# Gap between filled and empty levels and maximum atomic spin moment of point defects in crystals that contain sulfur

The gap between filled and empty levels and maximum atomic spin moment shown here for 6 point defects in crystals that contain sulfur were not measured but calculated, with PBE+D3 as implemented in SIESTA. The atomic positions and cell shapes were taken from an earlier relaxation with PBEsol.

```
crystal     crystal structure                                               defect  gap between filled and empty levels (eV)  max. spin moment of an atom (μB)
Na6S2ClO8F              Fm-3m                          S vacancy, cell of 35 atoms                                      2.22                               1.4
Na2PS3                   C2/m                     P interstitial, cell of 37 atoms                                      0.46                               0.6
MgS                    P6_3mc           Mg vacancy (site 1 of 2), cell of 31 atoms                                      0.32                               0.6
AlAgS2                  I-42d                           As-doped, cell of 32 atoms                                      0.19                               0.4
Na2S                     Pnma           Na vacancy (4-fold site), cell of 23 atoms                                      0.00                               0.2
Zn2SeS                    R3m  Zn vacancy (next to 3 S and 1 Se), cell of 27 atoms                                      0.00                               0.0
```

A mean gap between filled and empty levels of 0.89 eV was found for the 3 crystals that contain sodium, and one of 0.17 eV for the rest. Crystals with a larger maximum atomic spin moment generally also had a larger gap between filled and empty levels.